Volume per atom, lattice parameter b and lattice parameter c calculated for crystals of space group Pmc2_1 that contain nitrogen

For 7 crystals of space group Pmc2_1 that contain nitrogen, the volume per atom, lattice parameter b and lattice parameter c were calculated with r2SCAN, using VASP 6.6.1. The results are given in the table below.

```
crystal  volume per atom (Å³)  b (Å)  c (Å)
ZnGaNO                 11.718   5.61   5.21
AlTlPN                 18.183   6.45   5.91
ZnInNO                 13.883   5.81   5.49
In2PN                  20.193   6.67   6.29
Al2PN                  14.709   6.04   5.62
GaBPN                  11.821   5.68   5.15
ZnAlNO                 11.047   5.52   5.09
```

If the table is sorted by lattice parameter b, it is also sorted by volume per atom, with no crystal out of place. Taking the 3 crystals that contain oxygen as one group, their mean volume per atom is 12.216 Å³. The remaining crystals have a mean of 16.227 Å³.